For 9 crystals that contain lithium I computed densities of states near the Fermi level at the LDA level in GPAW. The table gives the values. I took the crystal structures from a previous relaxation with PBEsol. Unlike the other values, the mean atomic mass follows from the formula alone.

| crystal | structure | DOS within 0.2 eV of the Fermi level (states/eV per atom) | mean atomic mass (u) |
|---|---|---|---|
| LiMnAs | P4/nmm | 0.57 | 45.60 |
| Li2NbOsS6 | R-3 | 0.72 | 48.94 |
| LiBiSe3 | R-3c | 0.53 | 90.57 |
| LiCdAu6 | P4/mmm | 0.29 | 162.65 |
| Li2NbBiSe6 | P4/m | 0.36 | 78.96 |
| CaLiPb2 | F-43m | 0.44 | 115.35 |
| Li2IrOsO6 | R3 | 0.43 | 49.23 |
| LiCoAs | P4/nmm | 0.74 | 46.93 |
| Ca4Li2ZnCd | R-3m | 0.98 | 44.00 |

On the whole, a higher density of states near the Fermi level goes with a lower mean atomic mass in this table. An exception is LiBiSe3: its density of states near the Fermi level (0.53 states/eV per atom) is higher than that of Li2IrOsO6 (0.43 states/eV per atom), yet its mean atomic mass (90.57 u) is higher than that of Li2IrOsO6 (49.23 u). Of all the crystals, Ca4Li2ZnCd has the highest density of states near the Fermi level, at 0.98 states/eV per atom, and LiCdAu6 has the lowest, at 0.29 states/eV per atom.